# Calculated effective electron mass and effective hole mass of crystals that contain gallium

Listed below are 10 crystals that contain gallium with their effective electron mass and effective hole mass. All values were computed with PBE+D3(BJ) using VASP.

| crystal | structure | electron mass (mₑ) | hole mass (mₑ) |
|---|---|---|---|
| Al2GaIn9Se12 | P31m | 0.10 | 0.183 |
| GaAgH4O4 | P2/m | 0.36 | 2.529 |
| Ga6TeSe3S2 | P321 | 0.13 | 0.266 |
| Ga2CdSiO6 | P-3m1 | 0.24 | 1.250 |
| AlGa2In9Se12 | P31m | 0.09 | 0.156 |
| Ga3InSe4 | P1 | 0.18 | 0.253 |
| Ga4TeSe3 | P-3m1 | 0.09 | 0.145 |
| GaInTeSe | P3m1 | 0.06 | 0.098 |
| Al7GaTe4Se4 | R3m | 0.27 | 0.312 |
| Sr6AlGaN6 | P-6 | 0.20 | 1.453 |

GaAgH4O4 shows the largest effective electron mass of the set, 0.36 mₑ, and GaInTeSe the smallest, 0.06 mₑ. A larger effective electron mass generally goes with a larger effective hole mass. Al7GaTe4Se4 and Sr6AlGaN6 depart from this. Al7GaTe4Se4 has the larger effective electron mass (0.27 mₑ against 0.20 mₑ), yet its effective hole mass is smaller (0.312 mₑ against 1.453 mₑ).